Here are 12 point defects in crystals that contain tantalum. For each I give the density of states near the Fermi level and distance to the site's neighbours as I calculated them at the PBEsol level with VASP.

```
crystal     crystal structure                                                              defect  DOS within 0.4 eV of the Fermi level (states/eV per atom)  mean distance to neighbours (Å)
Ta2WMoSi8                Cmm2                                                            16.7% Nb                                                       0.24                            2.648
TiTaSi4                  F222                                                            16.7% Zr                                                       0.26                            2.717
TaC                    I4/mmm  N-doped, −1.6% biaxial strain in the (001) plane, cell of 32 atoms                                                       0.29                            2.267
TaSi2                  P6_422                                                            16.7% Ge                                                       0.30                            2.861
TaNb4N5                    Cm                                                               20% O                                                       0.32                            2.237
TaNbCN                    P-6                                                             16.7% P                                                       0.33                            2.368
Ta3NbC3                   R3m                                                            8.33% Sn                                                       0.35                            2.314
Ti5TaAl2C4               P3m1                                                              25% Zn                                                       0.35                            2.950
TaMoC2                  P-6m2                                                            11.1% Nb                                                       0.51                            2.262
TaNbC2                  P-6m2                                          Pb-doped, cell of 36 atoms                                                       0.57                            2.501
Ti3Ta5C4                 P3m1                                                            11.1% Zr                                                       0.62                            2.248
Ta2WMo2                  I4mm                                                              25% Pb                                                       0.77                            2.873
```

The spread in density of states near the Fermi level is set by Ta2WMo2 with 25% Pb, at 0.77 states/eV per atom, and Ta2WMoSi8 with 16.7% Nb, at 0.24 states/eV per atom. There is no pattern I can make out linking density of states near the Fermi level to distance to the site's neighbours for these crystals.